# Calculated effective hole mass, volume per atom, band gap and density for crystals of space group R3m

The following table collects the effective hole mass, volume per atom, band gap and density for 9 crystals of space group R3m. Every entry comes from a calculation with r2SCAN-L in VASP 6.6.1.

```
crystal,hole mass (mₑ),volume per atom (Å³),band gap (eV),density (g/cm³)
MgSc2O4,1.09,12.1,3.03,3.482
BaPH,0.41,24.4,0.99,3.835
Sc2ZnO4,1.11,12.3,2.93,4.224
AlGaB2N4,0.66,8.4,3.01,4.295
BaAsH,0.34,26.0,0.86,4.537
Sc2CdO4,1.60,13.4,2.40,4.715
BaSbH,0.29,30.3,0.59,4.747
B5As4P,0.25,13.4,1.29,4.782
B5SbAs4,0.28,14.7,0.85,5.385
```

The largest effective hole mass in the table belongs to Sc2CdO4 (1.60 mₑ). The smallest belongs to B5As4P (0.25 mₑ). There is a clear tendency here: where the effective hole mass is larger, the band gap is usually larger too. Compare BaAsH and B5As4P. BaAsH has the larger effective hole mass, 0.34 mₑ against 0.25 mₑ. But its band gap, 0.86 eV, is smaller than the 1.29 eV of B5As4P.